We calculated the maximum zone-centre phonon frequency without LO shift, shear modulus, minimum optical phonon frequency and formation energy for 6 crystals of space group C222_1 and collected the results in the table below. The method was MACE-MPA-0, and the program was MACE.

| crystal | max. phonon at Γ, no LO shift (cm⁻¹) | shear modulus (GPa) | min. optical phonon at Γ (cm⁻¹) | formation energy (eV/atom) |
|---|---|---|---|---|
| Na2MgSiO4 | 908.3 | 32 | 57 | -2.593 |
| GaIn2P3 | 336.0 | 33 | 69 | -0.286 |
| NaLiAl2O4 | 839.6 | 46 | 87 | -2.777 |
| NaLiAl2S4 | 466.9 | 12 | 28 | -1.224 |
| GePb3C2 | 393.2 | 24 | 50 | 1.093 |
| NaLiAl2Se4 | 377.8 | 8 | 23 | -1.039 |

In this table, the crystals stood in the same order whether we sorted by shear modulus or by minimum optical phonon frequency. No crystal broke the pattern. Of all the crystals, NaLiAl2O4 had the highest minimum optical phonon frequency (87 cm⁻¹), while NaLiAl2Se4 had the lowest (23 cm⁻¹). The minimum optical phonon frequency decreased steadily along the series NaLiAl2O4 87 cm⁻¹, NaLiAl2S4 28 cm⁻¹, NaLiAl2Se4 23 cm⁻¹, where one element went down its group of the periodic table.